Tabulated maximum atomic spin moment and density of states near the Fermi level of point defects in crystals that contain vanadium

Listed below are 9 point defects in crystals that contain vanadium together with their maximum atomic spin moment and density of states near the Fermi level. These values were obtained from r2SCAN calculations in VASP. The calculations were performed on structures that had been relaxed beforehand with PBE+D3(BJ).

```
crystal   crystal structure                                             defect  max. spin moment of an atom (μB)  DOS within 0.4 eV of the Fermi level (states/eV per atom)
VMoTe2S2              P-6m2                         Al-doped, cell of 24 atoms                             1.190                                                       0.42
V2SeS3                 P3m1                                           8.33% Br                             1.058                                                       0.31
VWSe4                 P-6m2         Se vacancy (next to 3 W), cell of 23 atoms                             1.098                                                       0.25
VSeS                   P3m1                                             25% Br                             1.044                                                       0.24
TiVSe2S2               P3m1                                             25% Cl                             1.064                                                       0.23
VMoS4                 P-3m1                                            4.17% P                             0.971                                                       0.20
VMoSe3S                P3m1    16.7% P, −1% biaxial strain in the (0001) plane                             0.894                                                       0.18
VMoSeS3                P3m1                                            8.33% P                             1.067                                                       0.18
VMoSe2S2               P3m1  S-on-Se antisite (next to 3 Mo), cell of 24 atoms                             0.962                                                       0.15
```

A tendency is apparent: where the density of states near the Fermi level is higher, the maximum atomic spin moment is usually larger as well. One exception is VSeS with 25% Br, compared with VMoSeS3 with 8.33% P. Although the density of states near the Fermi level of VSeS with 25% Br is higher (0.24 states/eV per atom against 0.18 states/eV per atom), its maximum atomic spin moment (1.044 μB) is smaller than that of VMoSeS3 with 8.33% P (1.067 μB). The maximum atomic spin moment ranges from 0.894 μB for VMoSe3S with 16.7% P to 1.190 μB for Al-doped VMoTe2S2.